## Computed minimum direct gaps of crystals that contain sulfur

Below are the minimum direct gaps of 7 crystals that contain sulfur. These were computed, not measured. We used DD-r2SCANH as run in the unnamed code. We did not relax the structures here. That had been done earlier with HSE06+D3. Unlike the other columns, the mean atomic mass was not computed. It was derived from the formula.

\begin{tabular}{lrr}
\hline
crystal & minimum direct gap (eV) & mean atomic mass (u) \\
\hline
H3C4S (P2\_1/c) & 4.85 & 10.39 \\
H15C14SO (P-1) & 2.85 & 7.46 \\
PtS2 (CdI2 type) & 1.46 & 86.40 \\
CS2 (P4\_2/mnm) & 5.70 & 25.38 \\
H2C4SN (P2\_1/c) & 5.09 & 12.02 \\
H4CSN2 (Pnma) & 6.30 & 9.51 \\
CSO (R3m) & 8.79 & 20.02 \\
\hline
\end{tabular}

The minimum direct gap was largest for CSO (8.79 eV) and smallest for PtS2 (1.46 eV). We looked for a link between minimum direct gap and mean atomic mass. The table showed none that was clear.